### Crystals of two elements: elastic constant C13 and volume per atom

The table lists the elastic constant C13 and volume per atom of 12 crystals of two elements, calculated with PET-OMat-S in UPET.

| crystal | C13 (GPa) | volume per atom (Å³) |
|---|---|---|
| MnCo7 (P4/mmm) | 84.58 | 11.049 |
| AgPt (NiAs type) | 99.31 | 16.413 |
| PtPb2 (I4/mcm) | 47.99 | 24.476 |
| Si5Ge (I-4m2) | 53.24 | 20.886 |
| Pt3N (P6_322) | 210.15 | 13.977 |
| Pd3Ir (P-3m1) | 129.05 | 15.039 |
| Si3C (P3m1) | 86.39 | 14.759 |
| TaC (P6_3mc) | 181.01 | 14.133 |
| YGa2 (P6/mmm) | 40.82 | 21.136 |
| NiMo (P4/mmm) | 194.83 | 13.120 |
| NbP (WC type) | 123.46 | 16.210 |
| ZnPt (P4/mmm) | 145.25 | 14.619 |

Crystals with a higher elastic constant C13 tend to have a smaller volume per atom. Pd3Ir and MnCo7 run against this tendency. Pd3Ir has the higher elastic constant C13 of the two (129.05 GPa against 84.58 GPa), yet its volume per atom is larger (15.039 Å³ against 11.049 Å³). Pt3N shows the highest elastic constant C13, 210.15 GPa. At the other end, YGa2 has the lowest elastic constant C13, 40.82 GPa.